# A table of elastic constant C33, elastic constant C12, elastic constant C44 and elastic constant C13 for crystals of space group I4/mmm

This table gathers elastic constant C33, elastic constant C12, elastic constant C44 and elastic constant C13 for 11 crystals of space group I4/mmm. All of them came from EAM calculations run in LAMMPS.

```
crystal   C33 (GPa)  C12 (GPa)  C44 (GPa)  C13 (GPa)
Fe5Cu3          140      40.87       72.9      111.6
FeNi2Pd         175     132.55       82.8      133.2
Fe3Pd2          175     153.69      102.3      164.9
FeCo4Pt3        217     136.34       93.2      191.9
CoNi8           242      73.63      122.0      148.5
Ta8Pt           249     163.19       81.6      161.1
Al2CoNi         258      61.18      109.1      111.5
TiMo2           289     146.38      103.5      144.0
TaW5Mo2         451     190.14      137.0      190.8
WMo8            464     179.69      117.6      179.7
W4Mo3           488     194.51      136.3      195.2
```

Crystals with a higher elastic constant C12 mostly had a higher elastic constant C13 as well. One exception was Ta8Pt compared with FeCo4Pt3. Its elastic constant C12 was higher, at 163.19 GPa versus 136.34 GPa, but its elastic constant C13, at 161.1 GPa, was lower than the 191.9 GPa of FeCo4Pt3. At one end of the range was W4Mo3, with an elastic constant C12 of 194.51 GPa. At the other was Fe5Cu3, with 40.87 GPa.